The following maximum shift of a host atom and outward shift of the neighbours of 10 point defects in crystals that contain phosphorus were calculated with tblite 0.8.0 at the GFN1-xTB level.

| crystal | crystal structure | defect | max. shift of a host atom (Å) | mean outward shift of neighbours (Å) |
|---|---|---|---|---|
| Ga4As3P | R3m | P vacancy, −0.5% biaxial strain in the (0001) plane, cell of 31 atoms | 0.88 | −0.4 |
| B2AsP | P-4m2 | As-on-B antisite, cell of 32 atoms | 0.60 | 0.4 |
| In3AsP2 | P3m1 | As-on-In antisite (next to 3 As and 1 P), cell of 24 atoms | 0.30 | −0.2 |
| B3PN2 | Cm | B vacancy (site 1 of 6), cell of 35 atoms | 0.30 | 0.1 |
| Ga2AsP | R3m | P-on-Ga antisite (next to 1 As and 3 P), cell of 28 atoms | 0.27 | 0.0 |
| Al3AsP2 | P3m1 | P-on-Al antisite (next to 4 P), cell of 24 atoms | 0.09 | 0.0 |
| Al2GaAs2P | P3m1 | Al-on-Ga antisite, cell of 24 atoms | 0.06 | −0.1 |
| Al4AsP3 | Amm2 | P-on-As antisite, −1.2% biaxial strain in the (001) plane, cell of 32 atoms | 0.05 | −0.1 |
| AlGaAsP | P3m1 | P-on-As antisite, cell of 36 atoms | 0.05 | 0.0 |
| AlGa5As4P2 | Pm | P-on-As antisite (site 3 of 4), cell of 24 atoms | 0.05 | 0.0 |

Knowing the maximum shift of a host atom of a crystal here says little about its outward shift of the neighbours. For the 5 crystals that contain aluminium, the mean maximum shift of a host atom comes to 0.06 Å, while the other crystals give 0.47 Å.